**Distance to the site's neighbours and maximum gap near the Fermi level across carbon-doped crystals that contain phosphorus**

This table holds distance to the site's neighbours and maximum gap near the Fermi level for 15 carbon-doped crystals that contain phosphorus. The values come from PBEsol calculations in the unnamed code.

```
crystal      crystal structure                     defect  mean distance to neighbours (Å)  max. gap near the Fermi level (eV)
ZrP2S6                  P4_2/m  C-doped, cell of 36 atoms                            1.825                               1.411
Ga2AsP                  Pmn2_1  C-doped, cell of 32 atoms                            2.015                               0.968
AlGa5P6                   C222  C-doped, cell of 24 atoms                            2.019                               1.276
Ga3In4AsP6                  Cm  C-doped, cell of 28 atoms                            2.123                               0.614
Zn3P2                 P4_2/nmc  C-doped, cell of 40 atoms                            2.111                               0.401
NaLiAsPN4                  I-4  C-doped, cell of 32 atoms                            1.812                               2.732
Al4Ga4As3P5                 Cm  C-doped, cell of 32 atoms                            2.026                               1.021
Hg2SiGeP4                  I-4  C-doped, cell of 40 atoms                            2.074                               0.681
BaLiP                    P-62m  C-doped, cell of 27 atoms                            3.037                               0.894
GaAlP2                  Pmc2_1  C-doped, cell of 32 atoms                            1.997                               1.316
Al2AsP                    P3m1  C-doped, cell of 48 atoms                            2.024                               1.023
Al2Ga2As3P               P-4m2  C-doped, cell of 32 atoms                            2.008                               0.888
Ga5As3P2                   R3m  C-doped, cell of 40 atoms                            2.051                               0.724
Na4HgP2                   R-3m  C-doped, cell of 28 atoms                            2.056                               0.573
Al4AsP3                   Amm2  C-doped, cell of 48 atoms                            1.997                               1.156
```

The maximum gap near the Fermi level ranges from 0.401 eV for C-doped Zn3P2 to 2.732 eV for C-doped NaLiAsPN4. As a rule, a larger maximum gap near the Fermi level goes with a smaller distance to the site's neighbours in this table. Compare C-doped BaLiP and C-doped Na4HgP2: the maximum gap near the Fermi level is 0.894 eV against 0.573 eV, the distance to the site's neighbours 3.037 Å against 2.056 Å, so C-doped BaLiP combines a larger maximum gap near the Fermi level with a distance to the site's neighbours that is larger. C-doped BaLiP (0.894 eV) and C-doped Al2Ga2As3P (0.888 eV) nearly match in maximum gap near the Fermi level. In distance to the site's neighbours they differ clearly, 3.037 Å against 2.008 Å.